# Volume per atom and Young's modulus across crystals that contain sulfur

Using UPET with PET-MAD-S 1.6, we computed the volume per atom and Young's modulus of 17 crystals that contain sulfur. The table summarizes the results.

```json
[
  {"crystal": "LuS", "structure": "NiAs type", "volume per atom (Å³)": 19.89, "Young's modulus (GPa)": 150},
  {"crystal": "TiS2", "structure": "Fd-3m", "volume per atom (Å³)": 19.60, "Young's modulus (GPa)": 82},
  {"crystal": "Zn4TeS3", "structure": "P3m1", "volume per atom (Å³)": 21.71, "Young's modulus (GPa)": 80},
  {"crystal": "W2SO5", "structure": "P4mm", "volume per atom (Å³)": 18.11, "Young's modulus (GPa)": 78},
  {"crystal": "Hf4TeSe2S5", "structure": "Cm", "volume per atom (Å³)": 24.68, "Young's modulus (GPa)": 70},
  {"crystal": "TiCu4GeS6", "structure": "Cm", "volume per atom (Å³)": 18.39, "Young's modulus (GPa)": 66},
  {"crystal": "TiCu4GeSe3S3", "structure": "Cm", "volume per atom (Å³)": 19.87, "Young's modulus (GPa)": 63},
  {"crystal": "CdSn3S4", "structure": "R-3m", "volume per atom (Å³)": 23.52, "Young's modulus (GPa)": 61},
  {"crystal": "Zn2HgSeS2", "structure": "Imm2", "volume per atom (Å³)": 22.64, "Young's modulus (GPa)": 61},
  {"crystal": "CdZnS2", "structure": "Pmc2_1", "volume per atom (Å³)": 22.30, "Young's modulus (GPa)": 60},
  {"crystal": "Zn2Cd2TeSe2S", "structure": "Pmm2", "volume per atom (Å³)": 26.15, "Young's modulus (GPa)": 56},
  {"crystal": "LiMg2GaS4", "structure": "I-42m", "volume per atom (Å³)": 21.47, "Young's modulus (GPa)": 55},
  {"crystal": "Mg5Cd3S8", "structure": "P222", "volume per atom (Å³)": 23.63, "Young's modulus (GPa)": 51},
  {"crystal": "Cd2SeS", "structure": "P3m1", "volume per atom (Å³)": 27.02, "Young's modulus (GPa)": 42},
  {"crystal": "GeSeS", "structure": "C2", "volume per atom (Å³)": 26.16, "Young's modulus (GPa)": 37},
  {"crystal": "Li2CuTeS3I", "structure": "Cm", "volume per atom (Å³)": 23.73, "Young's modulus (GPa)": 26},
  {"crystal": "Tl3AsSeS2", "structure": "Cm", "volume per atom (Å³)": 28.64, "Young's modulus (GPa)": 18}
]
```

The largest volume per atom in the table belongs to Tl3AsSeS2 (28.64 Å³), the smallest to W2SO5 (18.11 Å³). Broadly, a higher Young's modulus goes with a smaller volume per atom in this set. Compare Hf4TeSe2S5 and LiMg2GaS4: Hf4TeSe2S5 has the higher Young's modulus, 70 GPa against 55 GPa, yet its volume per atom of 24.68 Å³ is larger than the 21.47 Å³ found for LiMg2GaS4. Mean volume per atom: 19.29 Å³ for the 3 crystals that contain titanium, 23.55 Å³ for the others.